I ran PBEsol calculations in CP2K 2026.2 for 6 hafnium-doped crystals that contain oxygen, and the table collects the resulting gap between filled and empty levels and substitution energy.

| crystal | crystal structure | defect | gap between filled and empty levels (eV) | substitution energy (eV) |
|---|---|---|---|---|
| La2SeO2 | P-3m1 | Hf-doped, cell of 30 atoms | 0.00 | 1.6 |
| ZrSiO4 | I4_1/a | Hf-doped, cell of 24 atoms | 4.23 | −0.6 |
| La2Zr2O7 | Fd-3m | Hf-doped, cell of 44 atoms | 3.93 | −0.7 |
| SrTiO3 | I4/mcm | Hf-doped, cell of 40 atoms | 2.10 | −1.1 |
| ZrTi2Pb3O9 | Pm | Hf-doped, cell of 30 atoms | 2.19 | −1.5 |
| TiO2 | P2_1/c | Hf-doped, cell of 24 atoms | 2.32 | −1.6 |

I looked for a link between the gap between filled and empty levels and the substitution energy in these crystals and did not find a clear one. The highest substitution energy in the table belongs to Hf-doped La2SeO2, at 1.6 eV, and the lowest to Hf-doped TiO2, at −1.6 eV.